Calculated density and mean nearest-neighbour distance of crystals that contain tin

The values in the table below are the density and mean nearest-neighbour distance of 17 crystals that contain tin, calculated with PBE using SIESTA 5.4.2. The mean atomic mass follows from the formula of each crystal and is not one of the calculated results.

| crystal | structure | mean atomic mass (u) | density (g/cm³) | mean nearest-neighbour distance (Å) |
|---|---|---|---|---|
| Si5Sn7 | P3m1 | 81 | 4.5 | 2.64 |
| GeSn | Iba2 | 96 | 5.7 | 2.64 |
| SnSiO4 | P-42_1m | 35 | 5.6 | 1.86 |
| Ni6Sn2P | P-62m | 69 | 8.5 | 2.35 |
| Cu2Ag3AuSn2 | Amm2 | 111 | 10.3 | 2.82 |
| Ta3Nb3Sn2 | R32 | 132 | 11.6 | 2.74 |
| InAgAu2Sn2 | Immm | 142 | 10.5 | 2.91 |
| ZrSn3C4 | P-43m | 62 | 6.1 | 2.21 |
| In2Sn5 | C2/m | 118 | 6.8 | 3.26 |
| Ti2SnO6 | C222 | 34 | 2.7 | 1.83 |
| BaLaSn2O6 | R32 | 61 | 6.6 | 2.25 |
| MgZnSnO3 | P3m1 | 43 | 4.7 | 2.08 |
| Al8Sn3C3 | C2/m | 43 | 4.0 | 2.18 |
| La3Rh3Sn2Sb | Amm2 | 121 | 8.5 | 2.94 |
| LaRhSn | P-62m | 120 | 8.5 | 2.95 |
| Ti2Sn | P6_3/mmc | 71 | 6.4 | 2.78 |
| SnO2 | I-42d | 50 | 3.9 | 2.01 |

The density and the mean atomic mass broadly go together here, so that a higher density usually comes with a higher mean atomic mass. An example that does not follow the pattern is BaLaSn2O6, whose density of 6.6 g/cm³ exceeds the 4.5 g/cm³ of Si5Sn7, while the mean atomic mass of BaLaSn2O6 (61 u) is lower than that of Si5Sn7 (81 u). Although the atoms of Si5Sn7 are heavier than those of BaLaSn2O6, Si5Sn7 is less dense. The reason is the volume per atom: 29.675 Å³ for Si5Sn7 against 15.407 Å³ for BaLaSn2O6. Density is mean atomic mass over volume per atom, so the extra room more than makes up for the heavier atoms. The 5 crystals that contain oxygen have a mean density of 4.7 g/cm³, while the others average 7.6 g/cm³. A similar density does not guarantee a similar mean atomic mass: GeSn and SnSiO4 have densities of 5.7 g/cm³ and 5.6 g/cm³ but mean atomic masses of 96 u and 35 u. The highest density belongs to Ta3Nb3Sn2 and the lowest density belongs to Ti2SnO6, with values of 11.6 g/cm³ and 2.7 g/cm³. With PBE, volumes usually come out slightly larger than measured, which makes the densities slightly too low.